**On the density of states near the Fermi level and work function of films that contain tin**

The following table gives the calculated density of states near the Fermi level and work function of 20 films that contain tin. The calculations were carried out with LDA in GPAW. The structures used here had previously been relaxed with PBE.

| crystal | crystal structure | film | DOS within 0.2 eV of the Fermi level (states/eV per atom) | work function (eV) |
|---|---|---|---|---|
| Ca2ZnSn(010) | Amm2 | 6.5 Å | 0.5 | 3.126 |
| Li5Sn2(0001) | R-3m | 13.2 Å | 0.5 | 3.416 |
| MgSnS2(110) | P4/mmm | 11.2 Å | 0.0 | 3.862 |
| AlGaSn(001) | – | 9 Å, Sn at the surface | 0.5 | 4.182 |
| In4Sn(010) | C2/m | 5.3 Å | 0.5 | 4.239 |
| SnPb2Sb3(100) | – | 9 Å, Pb at the surface | 0.4 | 4.296 |
| AlNi2Sn(001) | – | 10 Å, Sn at the surface | 0.5 | 4.409 |
| Cu3AuSn4(010) | C2/m | 10.7 Å | 0.4 | 4.417 |
| GeSn(11-20) | NiAs type | 6.2 Å | 0.7 | 4.527 |
| Ge2SnSb3(100) | – | 9 Å, Ge at the surface | 0.5 | 4.544 |
| PtSn4(001) | Ccce | 9.8 Å | 0.5 | 4.545 |
| Ti3Sn(111) | Cu3Au type | 9.6 Å | 1.5 | 4.552 |
| Si3GeSn2C4(11-20) | P3m1 | 6.9 Å | 0.2 | 4.572 |
| Al2SnSb3(100) | – | 9 Å, Al at the surface | 0.6 | 4.578 |
| PdSn(010) | – | 8 Å, Pd at the surface | 0.5 | 4.644 |
| CdSnSb2(11-20) | R3m | 7.1 Å | 0.6 | 4.835 |
| Ni2AuSn(110) | Heusler | 8.8 Å | 0.7 | 5.072 |
| Sn3Se2O4(100) | – | 7 Å, Se at the surface | 0.2 | 5.093 |
| SnGeSiC(11-20) | P3m1 | 5.6 Å | 0.4 | 5.123 |
| CuSnP2(110) | I-42d | 5.9 Å | 0.5 | 5.141 |

- The largest work function in the table is found for CuSnP2(110) (5.141 eV), and the smallest work function for Ca2ZnSn(010) (3.126 eV).
- The values of the density of states near the Fermi level are scattered without apparent order when they are set against the work function.
- A nearly equal work function is found for PtSn4(001) (4.545 eV) and Ti3Sn(111) (4.552 eV), whereas the density of states near the Fermi level is 0.5 states/eV per atom for the former and 1.5 states/eV per atom for the latter.